Listed below are 11 tin vacancies in crystals that contain carbon with their outward shift of the neighbours, defect formation energy and maximum shift of a host atom. All values were computed with MACE-MPA-0 using MACE 0.3.16.

```
crystal,crystal structure,defect,mean outward shift of neighbours (Å),defect formation energy (eV),max. shift of a host atom (Å)
Zr2SnC,P6_3/mmc,"Sn vacancy, cell of 31 atoms",0.00,2.143,0.02
Hf2SnC,P6_3/mmc,"Sn vacancy, cell of 31 atoms",0.00,2.143,0.03
Si2SnC3,P3m1,"Sn vacancy (site 2 of 2), cell of 35 atoms",-0.01,3.239,0.17
Si4SnC5,I-4m2,"Sn vacancy, cell of 49 atoms",-0.01,2.361,0.18
Si5SnC6,P3m1,"Sn vacancy, cell of 47 atoms",-0.13,2.397,0.21
SnC,P6_3mc,"Sn vacancy (site 2 of 2), +0.8% biaxial strain in the (0001) plane, cell of 31 atoms",0.17,4.273,0.31
Ge6SnC,P3m1,"Sn vacancy, cell of 31 atoms",0.34,3.353,0.34
HfSn3C4,P-43m,"Sn vacancy, cell of 31 atoms",0.43,4.353,0.43
Ge2Sn5C3,P3m1,"Sn vacancy (site 1 of 5), cell of 29 atoms",0.41,3.959,0.45
SnGeSiC,P3m1,"Sn vacancy (site 1 of 3), cell of 35 atoms",0.45,3.498,0.46
Si3Ge2Sn2C3,R3m,"Sn vacancy (4-fold site), cell of 29 atoms",0.29,4.558,0.71
```

The outward shift of the neighbours and the maximum shift of a host atom broadly increase together across the table. An exception is the Sn vacancy in Zr2SnC. With a larger outward shift of the neighbours than the Sn vacancy in Si5SnC6 (0.00 Å and -0.13 Å), it has the smaller maximum shift of a host atom (0.02 Å and 0.21 Å). The Sn vacancy in SnGeSiC shows the largest outward shift of the neighbours of the set, 0.45 Å, and the Sn vacancy in Si5SnC6 the smallest, -0.13 Å.